**Band gap, electron affinity and mean nearest-neighbour distance for films with (11-20) faces**

Below you will find 9 films with (11-20) faces. Their band gap, electron affinity and mean nearest-neighbour distance were computed with PBEsol in GPAW.

| crystal | crystal structure | film | band gap (eV) | electron affinity (eV) | mean nearest-neighbour distance (Å) |
|---|---|---|---|---|---|
| LiNbS3(11-20) | R-3 | 12.3 Å | 1.0 | 5.24 | 2.3440 |
| Al2InP3(11-20) | P3m1 | 7.9 Å | 1.3 | 4.29 | 2.3701 |
| ZnSiN2(11-20) | R-3m | 5.6 Å | 1.1 | 4.25 | 1.8316 |
| InTlS2(11-20) | P6_3/mmc | 7.7 Å | 1.4 | 3.99 | 2.6536 |
| Cd2TeS(11-20) | R3m | 6.5 Å | 1.5 | 3.98 | 2.5467 |
| ZnCdHgTe3(11-20) | P3m1 | 9.0 Å | 1.2 | 3.93 | 2.6778 |
| ZnSe(11-20) | wurtzite | 7.9 Å | 2.2 | 3.69 | 2.3875 |
| Y2SeC(11-20) | R-3m | 7.4 Å | 0.7 | 2.63 | 2.4241 |
| K4HgP2(11-20) | R-3m | 11.2 Å | 0.7 | 2.07 | 2.8275 |

Crystals with a larger electron affinity tend to have a smaller mean nearest-neighbour distance, though not in every case. Not every pair follows this. For InTlS2(11-20) the electron affinity is 3.99 eV and the mean nearest-neighbour distance is 2.6536 Å. For ZnSe(11-20) they are 3.69 eV and 2.3875 Å. So the larger electron affinity here comes with the larger mean nearest-neighbour distance. Likewise, ZnCdHgTe3(11-20) and Y2SeC(11-20) do not follow the pattern. Although the electron affinity of ZnCdHgTe3(11-20) (3.93 eV) is larger than that of Y2SeC(11-20) (2.63 eV), the mean nearest-neighbour distance of ZnCdHgTe3(11-20) (2.6778 Å) is larger than that of Y2SeC(11-20) (2.4241 Å). The 3 crystals that contain sulfur have a mean electron affinity of 4.40 eV. For the others the mean is 3.48 eV. The electron affinity of Al2InP3(11-20) (4.29 eV) is very close to that of ZnSiN2(11-20) (4.25 eV). Their mean nearest-neighbour distance, 2.3701 Å and 1.8316 Å, is clearly different. The largest electron affinity in the table belongs to LiNbS3(11-20) (5.24 eV). The smallest electron affinity belongs to K4HgP2(11-20) (2.07 eV).